Crystals that contain phosphorus: volume per atom and band gap

This table covers volume per atom and band gap for 15 crystals that contain phosphorus. The numbers come from calculations. They were run in VASP with revPBE+D3(BJ). Measured band gaps are usually larger than those from revPBE+D3(BJ). These calculations do not show whether every crystal here can be made. Some exist only on paper.

| crystal | volume per atom (Å³) | band gap (eV) |
|---|---|---|
| AlInBiP (Pmm2) | 27.91 | 0.00 |
| AlInSbP (Pmm2) | 26.58 | 0.38 |
| AlInAsP (R3m) | 23.76 | 1.43 |
| AlInAsP (Pmm2) | 23.67 | 1.19 |
| Al3GaIn2As3P3 (Cm) | 22.83 | 1.47 |
| GaInP2 (P-4m2) | 22.46 | 1.12 |
| Al3Ga2InAs3P3 (Cm) | 21.95 | 1.46 |
| Al4As3P (P-43m) | 21.73 | 1.34 |
| AlGaAsP (R3m) | 21.14 | 1.40 |
| Al2AsP (P-4m2) | 21.09 | 1.21 |
| Al2Ga3InP6 (P3m1) | 20.72 | 1.10 |
| Al4AsP3 (P-43m) | 20.47 | 1.25 |
| AlP (wurtzite) | 19.89 | 1.98 |
| AlP (zinc blende) | 19.88 | 1.59 |
| Cu3SbP (P-6m2) | 17.90 | 0.00 |

There is no clear trend between the volume per atom and the band gap. High and low values are mixed. Consider AlInAsP (Pmm2) 1.19 eV, AlInSbP 0.38 eV, AlInBiP 0.00 eV. One element is replaced by the next in its group. The band gap goes down each time.